We consider here 11 crystals that contain potassium, whose mean nearest-neighbour distance and band gap were computed with PBE+D3 in GPAW 26.7.0 and are listed in the table that follows.

```
crystal	structure	mean nearest-neighbour distance (Å)	band gap (eV)
K2SiF6	Fm-3m	1.9850	7.4
K2NaAlF6	Fm-3m	2.0988	6.9
KMgF3	cubic perovskite	2.1869	7.0
K2Te	antifluorite	3.5299	2.2
RbK2Bi	Heusler	3.7722	0.3
Rb2KBi	F-43m	3.8459	0.2
K3Bi	Fm-3m	3.7294	0.3
KBrO3	R3m	1.9523	3.6
CsKMg2F6	Fm-3m	2.2452	6.7
K2HgO2	I4/mmm	2.2518	2.2
CsKBr2	P4/mmm	3.6648	3.9
```

There is a general tendency for the band gap to be smaller in those crystals whose mean nearest-neighbour distance is larger. Compare KMgF3 with KBrO3. With 2.1869 Å against 1.9523 Å, KMgF3 has a larger mean nearest-neighbour distance, yet its band gap of 7.0 eV is larger than the 3.6 eV of KBrO3.